**Calculated basal-plane products of resistivity and mean free path for crystals of space group I4/mmm**

We calculated the basal-plane products of resistivity and mean free path of 10 crystals of space group I4/mmm with r2SCAN, using the unnamed plane-wave code. The results are shown in the table below. These calculations did not relax the structures themselves. The structures had already been relaxed with PBEsol. We should keep in mind that the mean atomic mass is not a calculated result. It is simply read off from the formula.

```
crystal   basal-plane product of resistivity and mean free path (×10⁻¹⁶ Ω m²)  mean atomic mass (u)
HfH2                                                                    19.46                  60.2
Sc2BC2                                                                  20.82                  24.9
HfF2                                                                    25.14                  72.2
NiCu2Ag                                                                 10.11                  73.4
LuC2                                                                    11.38                  66.3
LaC2                                                                    14.72                  54.3
BaAg2As2                                                                42.18                 100.6
BaPd2As2                                                                16.84                 100.0
RbO2                                                                    22.80                  39.2
TaNi2                                                                   12.24                  99.4
```

The basal-plane product of resistivity and mean free path spans a range from 10.11 ×10⁻¹⁶ Ω m² for NiCu2Ag up to 42.18 ×10⁻¹⁶ Ω m² for BaAg2As2. These are the smallest and largest values in the table. The basal-plane product of resistivity and mean free path and the mean atomic mass show no clear connection in these results.